### Computed minimum direct gaps of crystals of two elements

The following table gives the minimum direct gaps of 17 crystals of two elements. The values are results of optB86b-vdW calculations carried out in VASP. The crystal structures had been relaxed beforehand with r2SCAN. The column of mean atomic mass derives from the formula alone, not from the calculations.

| crystal | structure | mean atomic mass (u) | minimum direct gap (eV) |
|---|---|---|---|
| PbTe | P6_3/mmc | 167 | 1.136 |
| SnTe | P6_3/mmc | 123 | 0.482 |
| BiO2 | C2/c | 80 | 1.411 |
| Ga4Br7 | R-3m | 76 | 2.074 |
| SiGe5 | P3m1 | 65 | 0.279 |
| WO3 | P-42_1m | 58 | 1.227 |
| BaO2 | I4/mmm | 56 | 2.319 |
| Si3Ge5 | R3m | 56 | 0.534 |
| ZnS | wurtzite | 49 | 2.150 |
| FeS2 | Pnnm | 40 | 1.187 |
| Ga2O3 | C2/m | 37 | 2.399 |
| Si7Ge | R3m | 34 | 1.324 |
| TiO2 | rutile | 27 | 1.831 |
| Al2O3 | R-3c | 20 | 6.352 |
| Al2O3 | Cmc2_1 | 20 | 4.326 |
| SiO2 | rutile | 20 | 5.654 |
| SiO2 | P6_222 | 20 | 5.832 |

Sorting the table by minimum direct gap shows the mean atomic mass decreasing for the most part. An exception is Ga4Br7: its minimum direct gap is larger than that of FeS2 (2.074 eV against 1.187 eV), yet its mean atomic mass is higher (76 u against 40 u). A further exception is BiO2: its minimum direct gap of 1.411 eV is larger than the 0.534 eV of Si3Ge5, yet its mean atomic mass of 80 u is higher than the 56 u of Si3Ge5. Of the crystals in the table, Al2O3 (R-3c) has the largest minimum direct gap, at 6.352 eV, and SiGe5 the smallest, at 0.279 eV.